We list 9 films with (111) faces in the table below. Each row shows the ionisation energy, electron affinity and minimum direct gap of one crystal. These values were computed with PBEsol in GPAW 26.7.0. Before these calculations, the structures were relaxed with another method. That method was PBE.

| crystal | crystal structure | film | ionisation energy (eV) | electron affinity (eV) | minimum direct gap (eV) |
|---|---|---|---|---|---|
| Cu2O(111) | Pn-3m | 7.5 Å | 4.52 | 4.0 | 0.523 |
| Si(111) | diamond | 9.5 Å, H-capped | 4.69 | 3.6 | 1.757 |
| TeS3(111) | Im-3m | 9.6 Å | 5.40 | 5.2 | 0.351 |
| Rb2SnBr6(111) | Fm-3m | 12.7 Å | 6.31 | 4.9 | 1.437 |
| Cs2PbCl6(111) | Fm-3m | 18.8 Å | 6.95 | 5.5 | 1.469 |
| BaF2(111) | fluorite | 7.2 Å | 7.24 | 1.2 | 6.153 |
| Ca2BrF3(111) | – | 13 Å, Br at the surface | 7.53 | 3.4 | 4.161 |
| CaF2(111) | – | 13 Å, F at the surface | 8.07 | 1.4 | 6.864 |
| CdF2(111) | fluorite | 12.7 Å | 8.30 | 5.4 | 3.202 |

The table shows a tendency. The minimum direct gap mostly falls as the electron affinity grows. CdF2(111) and Cu2O(111) go against this tendency. The electron affinity of CdF2(111) is larger, at 5.4 eV against 4.0 eV. Yet its minimum direct gap is larger, at 3.202 eV against 0.523 eV.

The mean electron affinity is 2.9 eV for the 4 crystals that contain fluorine. It is 4.6 eV for all other crystals. The electron affinity ranges from 1.2 eV for BaF2(111) to 5.5 eV for Cs2PbCl6(111).